# Calculated band gap and formation energy of crystals of space group P312

ABINIT 10.8.3 calculations with PBEsol gave the band gap and formation energy of the 8 crystals of space group P312 in the table. Unlike the other columns, the mean atomic mass is fixed by the formula alone.

\begin{tabular}{lrrr}
\hline
crystal & band gap (eV) & formation energy (eV/atom) & mean atomic mass (u) \\
\hline
TiAl10W & 0.00 & -0.171 & 41.79 \\
TiTaAl10 & 0.00 & -0.174 & 41.55 \\
TiNbAl10 & 0.00 & -0.197 & 34.22 \\
Pb2SbAs3O12 & 1.96 & -1.339 & 52.94 \\
Pb2Sb3AsO12 & 1.92 & -1.378 & 58.14 \\
MoSnPbO6 & 0.79 & -1.664 & 57.54 \\
CdMoSiO6 & 1.81 & -2.030 & 36.94 \\
SrMoSnO6 & 2.01 & -2.153 & 44.25 \\
\hline
\end{tabular}

Mean band gap: 1.70 eV for the 5 crystals that contain oxygen, 0.00 eV for the remaining ones. Crystals with a larger band gap tend to have a lower formation energy. The tendency fails for Pb2SbAs3O12 compared with MoSnPbO6. Its band gap is larger (1.96 eV against 0.79 eV), but its formation energy is higher (−1.339 eV/atom against −1.664 eV/atom).